# Crystals of three elements: density and mean nearest-neighbour distance

Listed here are density and mean nearest-neighbour distance for 14 crystals of three elements. They were obtained from calculations with VASP at the SCAN level. Mean atomic masses in the table are derived from the formulae, not from the calculations.

| crystal | mean atomic mass (u) | density (g/cm³) | mean nearest-neighbour distance (Å) |
|---|---|---|---|
| Ta3CN2 (Pmm2) | 97.15 | 14.01 | 2.08 |
| Co2Ni9Pt (P4/mmm) | 70.10 | 10.71 | 2.45 |
| AlCuPt (Fmmm) | 95.20 | 10.27 | 2.45 |
| SrPb3O4 (Pm-3m) | 96.65 | 9.17 | 2.60 |
| ZnCdO2 (P4/mmm) | 52.45 | 7.51 | 2.26 |
| LaLuF6 (P2/m) | 53.48 | 5.82 | 2.24 |
| LiAgO (half-Heusler) | 43.60 | 5.73 | 2.31 |
| GaInSb2 (P3m1) | 107.02 | 5.61 | 2.70 |
| InBN2 (P-6m2) | 38.41 | 5.50 | 1.95 |
| CsGeI3 (cubic perovskite) | 117.25 | 4.72 | 3.20 |
| GaAlAs2 (P3m1) | 61.64 | 4.49 | 2.45 |
| KIO3 (R3m) | 42.80 | 4.13 | 2.05 |
| Ti3NiSi8 (Pm-3m) | 35.58 | 3.61 | 2.33 |
| HfSiO4 (F-43m) | 45.10 | 3.32 | 1.67 |

The largest mean nearest-neighbour distance in the table belongs to CsGeI3 (3.20 Å), the smallest to HfSiO4 (1.67 Å). Crystals with a higher mean atomic mass tend to have a larger mean nearest-neighbour distance as well, though not in every case. Ta3CN2 and GaAlAs2 do not follow this tendency. Ta3CN2 has the higher mean atomic mass (97.15 u against 61.64 u), but its mean nearest-neighbour distance (2.08 Å) is smaller than that of GaAlAs2 (2.45 Å).